The table below lists the Poisson's ratio, maximum zone-centre phonon frequency without LO shift and elastic constant C11 of 11 crystals of space group I4/mcm, calculated with PBEsol in VASP 6.6.1.

```
crystal  Poisson's ratio  max. phonon at Γ, no LO shift (cm⁻¹)  C11 (GPa)
Al5Co              0.293                                   438     179.30
SrSe2              0.263                                   259      73.49
Ta2Be              0.256                                   584     329.74
InTlSe2            0.288                                   227      46.32
GaTlTe2            0.261                                   220      43.02
In2Co              0.171                                   238     136.50
InTlTe2            0.256                                   183      40.59
InTlS2             0.299                                   330      52.45
Ti2Fe              0.430                                   328     188.99
Hf2Ga              0.275                                   242     190.23
RbInTe2            0.252                                   183      30.57
```

Crystals with a higher elastic constant C11 tend to have a higher maximum zone-centre phonon frequency without LO shift as well, although the trend is not strict. This does not hold for Hf2Ga and InTlS2. Although the elastic constant C11 of Hf2Ga is higher (190.23 GPa compared with 52.45 GPa), its maximum zone-centre phonon frequency without LO shift is lower (242 cm⁻¹ compared with 330 cm⁻¹).